Density and effective electron mass of crystals of three elements

9 crystals of three elements were calculated with r2SCAN+rVV10 in VASP 6.6.1. The table gives their density and effective electron mass.

| crystal | density (g/cm³) | electron mass (mₑ) |
|---|---|---|
| W2MoTe6 (P3m1) | 8.71 | 0.79 |
| BiSeI (Pnma) | 6.93 | 0.30 |
| HfPtS4 (P3m1) | 6.62 | 0.59 |
| HgPbS2 (P-4m2) | 6.48 | 0.27 |
| ZnPb2H6 (P2_1/c) | 6.19 | 0.31 |
| Zn4Te3S (Cm) | 5.43 | 0.17 |
| Y2Ti2O7 (Fd-3m) | 4.99 | 0.89 |
| SnPBr (P3m1) | 4.73 | 0.42 |
| ZrSiC2 (P6_3mc) | 4.49 | 0.49 |

Of all entries, Y2Ti2O7 reaches the largest effective electron mass (0.89 mₑ), while Zn4Te3S has the smallest (0.17 mₑ). The effective electron mass and the density do not follow each other in any clear way here.